**Crystals of space group I-4: band gap and effective electron mass**

The band gap and effective electron mass of 6 crystals of space group I-4 in this table come from HSE06 calculations in the unnamed plane-wave code. All geometries come from an earlier relaxation with r2SCAN.

| crystal | band gap (eV) | electron mass (mₑ) |
|---|---|---|
| NaGaSnS4 | 3.480 | 0.39 |
| LiGaSnS4 | 3.372 | 0.39 |
| GaAgSnS4 | 2.597 | 0.26 |
| GaAuSnS4 | 1.878 | 0.21 |
| BeAg2SnSe4 | 1.418 | 0.14 |
| ZnAg2GeTe4 | 0.872 | 0.09 |

A larger effective electron mass is mostly found in crystals whose band gap is larger. The 3 crystals that contain silver have a mean effective electron mass of 0.16 mₑ, the others one of 0.33 mₑ.